## Computed volume per atom and density for a set of crystals with the hcp structure

In what follows, 15 crystals with the hcp structure are compared by their volume per atom and density, all calculated with PBE+D3(BJ) in VASP 6.6.1.

```
crystal,volume per atom (Å³),density (g/cm³)
Li,18.2,0.63
Zr,22.6,6.71
Ga,18.1,6.40
Ru,13.4,12.48
Sb,25.9,7.82
Fe,9.9,9.33
Ag,16.9,10.59
Al,15.9,2.82
K,69.3,0.94
Zn,14.4,7.56
Mn,10.5,8.71
Pd,14.8,11.97
Cu,11.4,9.28
Cd,21.5,8.67
Sr,52.7,2.76
```

Broadly, the volume per atom and the density move in opposite directions, with some exceptions. Against this tendency, Sb has a larger volume per atom than Al (25.9 Å³ against 15.9 Å³) but a higher density (7.82 g/cm³ against 2.82 g/cm³).

The higher density of Sb compared with Al comes from its heavier atoms, with a mean atomic mass of 122 u against 27 u, which more than offsets its larger volume per atom. In the comparison of Pd with Mn, the tendency is also broken. Here Pd shows the larger volume per atom, 14.8 Å³ as opposed to 10.5 Å³, but a density of 11.97 g/cm³ that is higher than the 8.71 g/cm³ of Mn. Heavier atoms explain why Pd is denser than Mn: its mean atomic mass is 106 u, against 55 u, while its volume per atom is the larger. Across the table, the density is highest for Ru (12.48 g/cm³) and lowest for Li (0.63 g/cm³). Li and Ga have nearly the same volume per atom (18.2 Å³ and 18.1 Å³) but clearly different densities (0.63 g/cm³ and 6.40 g/cm³).